**Crystals of three elements, calculated density, mean nearest-neighbour distance and formation energy**

For 11 crystals of three elements, density, mean nearest-neighbour distance and formation energy were calculated with MACE-MPA-0 using MACE 0.3.16. The results are tabulated below. The mean atomic mass column follows directly from each formula and was not calculated.

| crystal | density (g/cm³) | mean nearest-neighbour distance (Å) | formation energy (eV/atom) | mean atomic mass (u) |
|---|---|---|---|---|
| LaSiB12 (P4/mmm) | 3.42 | 1.87 | -0.07 | 21 |
| ZrTi3O8 (I-42m) | 4.64 | 1.90 | -3.17 | 30 |
| LiCu3O2 (Pn-3m) | 5.80 | 2.20 | -0.46 | 38 |
| HfGe3O8 (P2/m) | 6.96 | 1.93 | -2.22 | 44 |
| TiIrO4 (P2_1/c) | 8.34 | 2.01 | -1.86 | 51 |
| Al2NiRu (P4mm) | 6.89 | 2.54 | -0.68 | 53 |
| Ta2Nb3N5 (Cm) | 10.81 | 2.22 | -1.09 | 71 |
| TaMoN2 (P-6) | 11.58 | 2.05 | -0.59 | 76 |
| LaRu3Si2 (P6/mmm) | 8.13 | 2.57 | -0.66 | 83 |
| CeNiSn (Pnma) | 8.20 | 2.72 | -0.59 | 106 |
| AlAg6Bi (Pmm2) | 9.45 | 2.89 | 0.02 | 110 |

The mean atomic mass and the mean nearest-neighbour distance largely follow each other: a higher mean atomic mass usually comes with a larger mean nearest-neighbour distance. An exception: the mean atomic mass of TiIrO4 is higher than that of LiCu3O2 (51 u against 38 u), whereas its mean nearest-neighbour distance is smaller (2.01 Å against 2.20 Å). Likewise, TaMoN2 combines a higher mean atomic mass than Al2NiRu (76 u versus 53 u) with a smaller mean nearest-neighbour distance (2.05 Å versus 2.54 Å). The mean nearest-neighbour distance ranges from 1.87 Å for LaSiB12 to 2.89 Å for AlAg6Bi.